Density and mean nearest-neighbour distance of crystals that contain gallium

The workflow computed density and mean nearest-neighbour distance for 17 crystals that contain gallium. It used PBEsol as the method and VASP 6.6.1 as the program. The results are collected in the following table. The column for mean atomic mass does not come from the calculations. It is derived from the formula of each crystal.

\begin{tabular}{lrrr}
\hline
crystal & density (g/cm³) & mean nearest-neighbour distance (Å) & mean atomic mass (u) \\
\hline
Al5GaPN5 (Cm) & 3.548 & 1.93 & 25 \\
Al7GaP8 (R3m) & 2.573 & 2.37 & 32 \\
ScGaN2 (Fd-3m) & 5.744 & 2.16 & 36 \\
Ga3AlN4 (C2/m) & 6.636 & 2.06 & 37 \\
Mn4AlGaC2 (P-6m2) & 6.650 & 2.10 & 43 \\
Y3AlGa2In2N8 (C222) & 6.604 & 2.16 & 48 \\
LiGaPtCl6 (P-31c) & 4.542 & 2.42 & 54 \\
GaCo4Ni3 (P4/mmm) & 9.328 & 2.44 & 60 \\
AlGaAu6H12 (R-3m) & 8.113 & 1.84 & 65 \\
GaSb2P3 (Imm2) & 5.296 & 2.50 & 68 \\
Ti2Ga2GeSn (P4mm) & 6.711 & 2.65 & 71 \\
Al4Ga2Sb5N (P3m1) & 4.607 & 2.48 & 73 \\
Al2GaInSbAs3 (P1) & 4.758 & 2.50 & 73 \\
AlGaSbAs (Cm) & 4.725 & 2.51 & 73 \\
Al2Ga2BiAs3 (Fmm2) & 5.252 & 2.49 & 78 \\
Al2GaIn4B3Sb10 (C2) & 5.594 & 2.47 & 92 \\
GaIn3Sb4 (R3m) & 5.645 & 2.76 & 113 \\
\hline
\end{tabular}

Crystals with a higher mean atomic mass mostly have a larger mean nearest-neighbour distance as well. The tendency does not hold for every pair. For AlGaAu6H12, the mean atomic mass is higher than for Al7GaP8 (65 u and 32 u), but the mean nearest-neighbour distance is smaller (1.84 Å and 2.37 Å). The largest mean nearest-neighbour distance in the table is that of GaIn3Sb4, 2.76 Å. The smallest is that of AlGaAu6H12, 1.84 Å.